Here we look at 12 crystals of the CsCl type. The table shows their Fermi velocity, lattice parameter a and density of states near the Fermi level. We calculated these values with SCAN, using VASP.

| crystal | mean Fermi velocity (×10⁵ m/s) | a (Å) | DOS within 0.2 eV of the Fermi level (states/eV per atom) |
|---|---|---|---|
| TiNb | 3.90 | 3.258 | 1.959 |
| TiMo | 4.34 | 3.149 | 1.700 |
| NiPt | 3.52 | 2.930 | 1.438 |
| CoPt | 4.60 | 3.001 | 0.668 |
| NbW | 8.70 | 3.218 | 0.547 |
| YCu | 6.40 | 3.446 | 0.541 |
| InSn | 13.82 | 3.765 | 0.487 |
| InPb | 13.40 | 3.851 | 0.478 |
| LuHg | 7.36 | 3.575 | 0.473 |
| GaIn | 15.02 | 3.545 | 0.412 |
| ZrRu | 7.70 | 3.256 | 0.238 |
| ZrOs | 9.74 | 3.258 | 0.160 |

Let us start with the lattice parameter a. InPb has the largest lattice parameter a in the table, at 3.851 Å. NiPt has the smallest, at 2.930 Å. The Fermi velocity and the lattice parameter a tend to move together. Where the Fermi velocity is higher, the lattice parameter a is usually larger too. A few crystals may not follow this. Not every crystal follows this trend. Compare NbW with YCu. NbW has the higher Fermi velocity of the two, 8.70 ×10⁵ m/s against 6.40 ×10⁵ m/s. Yet its lattice parameter a is smaller, 3.218 Å against 3.446 Å.